Table of density and volume per atom for crystals that contain indium

This log entry collects the density and volume per atom of 14 crystals that contain indium, calculated at the LDA level in VASP 6.6.1. Unlike the other columns, the mean atomic mass was not obtained from the calculations. It follows from the formula.

```
crystal      structure  density (g/cm³)  mean atomic mass (u)  volume per atom (Å³)
Al3InN4           Pmm2            4.615                  31.5                11.324
ScAlGaInO6          R3            5.666                  35.2                10.329
Al3In3P2N4        P3m1            4.790                  45.3                15.699
Y2GaInO6            R3            6.142                  45.8                12.393
Ga3InN4           Cmmm            7.895                  47.5                 9.991
ScIn3C3          P-6m2            5.930                  60.8                17.019
AlInAsP             Pm            4.359                  61.9                23.591
Ga5InAs3P3        P3m1            4.993                  65.1                21.649
Ga2In2As3P         R3m            5.378                  78.1                24.117
TaInPb2O6       P4/mmm            9.967                  80.6                13.431
Ga2In2SbAs3       Amm2            5.675                  89.5                26.172
In6As5P           P3m1            5.598                  91.2                27.053
Ga3In2BSb6        P3m1            5.837                  98.3                27.977
InAuPdSb         F-43m           11.619                 135.0                19.293
```

Ga3In2BSb6 has the largest volume per atom of the set, 27.977 Å³, while the smallest volume per atom is that of Ga3InN4, 9.991 Å³. There is a general tendency for a higher mean atomic mass to come with a larger volume per atom. Not every pair follows the tendency. The mean atomic mass of TaInPb2O6 is higher than that of AlInAsP (80.6 u versus 61.9 u), while its volume per atom of 13.431 Å³ is smaller than the 23.591 Å³ of AlInAsP. A further pair goes against the trend as well. Compared with Ga2In2As3P, InAuPdSb has the higher mean atomic mass, 135.0 u against 78.1 u, but its volume per atom, at 19.293 Å³, is smaller than the 24.117 Å³ of Ga2In2As3P. Usually LDA slightly underestimates volumes compared with measurement, so the densities come out slightly high.